I used SIESTA with PW91 to calculate the mean nearest-neighbour distance and formation energy of the 13 crystals that contain titanium in this table.

<table>
<tr><th>crystal</th><th>structure</th><th>mean nearest-neighbour distance (Å)</th><th>formation energy (eV/atom)</th></tr>
<tr><td>HfTi2Pb3O9</td><td>Pmm2</td><td>2.0523</td><td>-2.505</td></tr>
<tr><td>TiWO5</td><td>I4mm</td><td>1.8601</td><td>-2.483</td></tr>
<tr><td>ZrTiSi2</td><td>Pmn2_1</td><td>2.5530</td><td>-0.831</td></tr>
<tr><td>Sr2TiPbO6</td><td>P4/mmm</td><td>2.1686</td><td>-2.435</td></tr>
<tr><td>Li4Zr3Ti</td><td>I4mm</td><td>2.9872</td><td>0.099</td></tr>
<tr><td>Ti3TaSi4</td><td>Fmmm</td><td>2.6175</td><td>-0.439</td></tr>
<tr><td>TiZn</td><td>CsCl type</td><td>2.7129</td><td>-0.182</td></tr>
<tr><td>HfTiNb2Si8</td><td>Amm2</td><td>2.5364</td><td>-0.441</td></tr>
<tr><td>Sr2ZrTiO6</td><td>P4/mbm</td><td>2.1362</td><td>-3.403</td></tr>
<tr><td>Hf2TiN3</td><td>P2/m</td><td>2.2141</td><td>-1.954</td></tr>
<tr><td>Ti2N2O</td><td>Cmc2_1</td><td>1.8595</td><td>-2.054</td></tr>
<tr><td>TiZn</td><td>R-3m</td><td>2.7685</td><td>-0.042</td></tr>
<tr><td>Ba2YTi3O8</td><td>P4/mmm</td><td>2.1385</td><td>-3.189</td></tr>
</table>

I get the largest mean nearest-neighbour distance for Li4Zr3Ti, at 2.9872 Å, and the smallest mean nearest-neighbour distance for Ti2N2O, at 1.8595 Å. Sorting by formation energy roughly sorts by mean nearest-neighbour distance too, since higher formation energies tend to come with larger mean nearest-neighbour distances. An exception is Ti2N2O: its formation energy is higher than that of Ba2YTi3O8 (-2.054 eV/atom against -3.189 eV/atom), yet its mean nearest-neighbour distance is smaller (1.8595 Å against 2.1385 Å).